**Minimum direct gaps across crystals that contain indium**

Using the unnamed code with PBE0, we obtained the minimum direct gaps of 7 crystals that contain indium, listed in the table below. Structures used here come from earlier relaxations with PBEsol. Mean atomic masses are taken from the formulas and do not depend on the calculations.

```
crystal	structure	mean atomic mass (u)	minimum direct gap (eV)
KIn2Cl3	Immm	62.51	3.4
Cs2NaInF6	Fm-3m	51.76	8.7
Ga3In2As5	I-4m2	81.34	1.4
AlIn2B3N6	P31m	31.09	3.9
GaInAs2	R3m	83.60	1.0
AlIn6As7	I-4m2	88.60	1.3
InTlTe2	I4/mcm	143.60	1.4
```

- Crystals with a higher mean atomic mass mostly have a smaller minimum direct gap.
- InTlTe2 and GaInAs2 go against this tendency. InTlTe2 has the higher mean atomic mass (143.60 u against 83.60 u), yet its minimum direct gap, 1.4 eV, is larger than that of GaInAs2, 1.0 eV.
- At the top of the minimum direct gap range stands Cs2NaInF6 with 8.7 eV. At the bottom stands GaInAs2 with 1.0 eV.